Calculated band gap, density and volume per atom for crystals that contain oxygen

In this experiment 10 crystals that contain oxygen were calculated with B1WC in VASP, and their band gap, density and volume per atom are set out below. The column of mean atomic mass derives from the formula alone, not from the calculations.

| crystal | band gap (eV) | mean atomic mass (u) | density (g/cm³) | volume per atom (Å³) |
|---|---|---|---|---|
| MgTiO3 (R-3) | 5.192 | 24 | 3.976 | 10.038 |
| ScAlGa2O6 (R3) | 5.450 | 31 | 5.241 | 9.738 |
| AlAgO2 (R-3m) | 2.883 | 42 | 6.416 | 10.796 |
| BaTiO3 (R-3) | 5.115 | 47 | 5.565 | 13.916 |
| ZnCdO2 (Cm) | 1.346 | 52 | 6.366 | 13.681 |
| Ba2TaAlO6 (Fm-3m) | 5.068 | 58 | 7.772 | 12.362 |
| ZnCd5O6 (P31m) | 1.008 | 60 | 6.573 | 15.231 |
| BaSnO3 (cubic perovskite) | 2.535 | 61 | 7.323 | 13.789 |
| Sr3SiO (Imma) | 0.725 | 61 | 4.100 | 24.862 |
| Ba2TaGaO6 (Fm-3m) | 5.424 | 62 | 8.063 | 12.795 |

The band gap and the volume per atom broadly run against each other: crystals whose band gap is larger mostly have a smaller volume per atom. BaTiO3 and AlAgO2 do not fit the pattern. With 5.115 eV, BaTiO3 has a larger band gap than AlAgO2 with 2.883 eV, yet the volume per atom of BaTiO3 (13.916 Å³) is larger than that of AlAgO2 (10.796 Å³). Of the crystals in the table, ScAlGa2O6 has the largest band gap, at 5.450 eV, and Sr3SiO the smallest, at 0.725 eV. The 4 crystals that contain barium have a mean band gap of 4.535 eV, the remainder one of 2.767 eV.

Calculations of this kind do not show whether all of these crystals can be made, and some of them exist only on paper.